We calculate density, elastic constant C13 and Young's modulus for 7 crystals that contain tantalum with r2SCAN+D3(BJ), running the unnamed code, and list the results below.

```
crystal           density (g/cm³)  C13 (GPa)  Young's modulus (GPa)
NaTaO3 (R-3)                 6.63       35.6                  120.7
TaNbC2 (P4/mmm)             11.17      112.0                  592.7
TaAs (I4_1md)               12.43      123.9                  281.7
TaP (I4_1md)                11.34      135.4                  340.9
TaSe2 (P6_3/mmc)             8.43        6.8                   68.0
TaMoS4 (P-6m2)               6.00        8.4                   87.1
Sr3LiTaO6 (R-3c)             5.92       49.8                  139.6
```

The elastic constant C13 is highest for TaP (135.4 GPa) and lowest for TaSe2 (6.8 GPa). The Young's modulus and the elastic constant C13 tend to rise together here: a higher Young's modulus usually comes with a higher elastic constant C13. TaNbC2 and TaAs do not fit the tendency. With the higher Young's modulus (592.7 GPa against 281.7 GPa), TaNbC2 still has the lower elastic constant C13 (112.0 GPa against 123.9 GPa).